**Crystals of space group Pmmm: density and mean nearest-neighbour distance**

The following table gathers the density and mean nearest-neighbour distance of 10 crystals of space group Pmmm. All values come from calculations with PBEsol, carried out in VASP.

| crystal | density (g/cm³) | mean nearest-neighbour distance (Å) |
|---|---|---|
| TiCoNiIr | 12.163 | 2.58 |
| Ni2RuMo | 10.595 | 2.52 |
| MnNi2Mo | 9.410 | 2.46 |
| Fe4Co4CO | 7.894 | 2.00 |
| Re3MoO12 | 6.550 | 1.88 |
| Ti2NbVN4 | 6.513 | 2.08 |
| SrCaHfMnO6 | 6.320 | 2.07 |
| BaSrTiNbO6 | 6.024 | 2.16 |
| SiGeSn2Te8 | 5.906 | 2.77 |
| CoRu3Si8 | 5.795 | 2.37 |

In the table, TiCoNiIr has the highest density and CoRu3Si8 the lowest, with values of 12.163 g/cm³ and 5.795 g/cm³ respectively. In this table, the mean nearest-neighbour distance and the density show no clear relation to each other. Among the crystals, 3 contain nickel. Their density averages 10.723 g/cm³, and that of the others averages 6.429 g/cm³.

Whether all of these crystals can be made is not something calculations of this kind reveal, and some exist only on paper.